We calculated the effective hole mass and band gap of 6 crystals that contain oxygen with LDA in GPAW 26.7.0. The table collects the results. Structural relaxation was carried out beforehand with PBE. The mean atomic mass is not computed but derived from the chemical formula.

| crystal | hole mass (mₑ) | band gap (eV) | mean atomic mass (u) |
|---|---|---|---|
| MgSc6HfO12 (C2) | 2.90 | 3.72 | 33 |
| TiGe3O8 (Immm) | 1.53 | 1.30 | 33 |
| AlTlSiO4 (P6_3) | 1.91 | 4.04 | 46 |
| TiGeO3 (Amm2) | 0.75 | 2.04 | 34 |
| ZnCdSn2O6 (R3) | 2.72 | 0.89 | 51 |
| LuTaPb2O6 (R3) | 1.12 | 1.69 | 87 |

In the table, the largest band gap belongs to AlTlSiO4 (4.04 eV) and the smallest band gap to ZnCdSn2O6 (0.89 eV). In this set, the mean atomic mass does not follow the band gap in any clear way.